# Mean nearest-neighbour distance and surface energy for a set of films with (110) faces

In this exercise we work with 9 films with (110) faces, whose mean nearest-neighbour distance and surface energy were computed at the PET-OMat-S level in UPET.

```
crystal	crystal structure	film	mean nearest-neighbour distance (Å)	surface energy (J/m²)
PtRu(110)	P4/mmm	11.4 Å	2.6778	2.4
NbN(110)	zinc blende	10.1 Å	2.0355	0.7
TiCoSb(110)	half-Heusler	6.2 Å	2.4621	1.7
CdSe(110)	zinc blende	10.9 Å	2.6451	0.3
HfTiSi2Ge2(110)	F222	10.9 Å	2.5949	1.7
InP(110)	zinc blende	4.2 Å	2.5162	0.5
MnFeNi2(110)	Pmmm	4.2 Å	2.3859	1.8
AlFe2Co3(110)	P4/mmm	6.1 Å	2.4093	2.2
MnFeCoPt(110)	P4mm	6.0 Å	2.4871	2.0
```

Reading down the column, PtRu(110) has the highest surface energy, 2.4 J/m², and CdSe(110) the lowest, 0.3 J/m². Plotted against each other, mean nearest-neighbour distance and surface energy would show no clear trend in this table.